Each row holds one of 8 crystals of space group R3m, together with its density and mean nearest-neighbour distance. The values come from PBE calculations run in SIESTA 5.4.2. With PBE, calculated volumes tend to be slightly too large, so densities come out slightly too low.

```
crystal,density (g/cm³),mean nearest-neighbour distance (Å)
MgZn2In2O6,5.416,2.030
In7As2P5,4.727,2.612
Si4Sn,3.249,2.425
ZrSiGe2,4.304,2.498
MgHgTeSe,5.577,2.726
SiGe2Sn,4.605,2.508
GaIn3P4,4.406,2.514
AlCdAuS4,4.995,2.474
```

Of all entries, MgHgTeSe has the highest density (5.577 g/cm³) and Si4Sn the lowest (3.249 g/cm³). Between mean nearest-neighbour distance and density there is no evident trend across the listed crystals. For the crystals that contain silicon, 3 in number, the mean density is 4.053 g/cm³. The rest come to 5.024 g/cm³.